For 15 crystals that contain oxygen, the band gaps were calculated with r2SCAN using Quantum ESPRESSO, and the results are given in the table. The crystal structures had previously been relaxed with PBE. The column of mean atomic masses is given by the formula of each crystal rather than by the calculations.

```
crystal     structure  mean atomic mass (u)  band gap (eV)
RbLiNb2O6          R3                    37            4.4
BaSrZr2O6      Pmn2_1                    50            4.1
TiO2           P3_121                    27            3.9
YAlO3            P3m1                    33            3.2
BaTiO3            R3m                    47            3.1
KIO3              R3m                    43            2.9
NaNbO3            R3m                    33            2.8
KNaNb2O6          R3m                    34            2.8
HfTi3O8          Immm                    38            2.5
KNbO3            P4mm                    36            2.0
TaNbAl2O8        Immm                    38            1.9
LiCoO2           R-3m                    24            1.4
ZnCuO2         P4/mmm                    40            0.0
BaSrMnCoO5       Pmmm                    47            0.0
MoO2         P4_2/mnm                    43            0.0
```

Within this set, the mean atomic mass cannot be inferred from the band gap, as no clear trend connects the two. Calculations of this kind do not show whether all of these crystals can be made, and some of them exist only on paper.